Using VASP at the PBE+U level, the formation energy and net spin moment per atom were worked out for 8 crystals of three elements, as the table shows. The average atomic mass came from the formula alone, not from the calculations.

```
crystal    structure  formation energy (eV/atom)  mean atomic mass (u)  net moment per atom (μB)
Tl14Fe2O9         P3                       -0.83                 124.7                      0.40
Gd5Al2Ga      I4/mcm                       -0.32                 113.7                      4.78
Eu2In2O5        Pbam                       -2.43                  68.2                      1.54
Rb3Gd2Cl9      P-3m1                       -2.57                  63.6                      1.00
V2Ag6O7         P2/c                       -1.19                  57.4                      0.00
HfCo2O5         Cmcm                       -2.19                  47.0                      0.00
Fe2Sb2O7    I4_1/amd                       -1.71                  42.5                      0.00
YCoO3           Pnma                       -2.65                  39.2                      0.00
```

Broadly, the crystals with the larger net spin moments per atom were also those with the higher mean atomic masses. The tendency did not hold for Eu2In2O5 and Tl14Fe2O9. Although Eu2In2O5 had the larger net spin moment per atom, 1.54 μB against 0.40 μB, its mean atomic mass was lower (68.2 u against 124.7 u).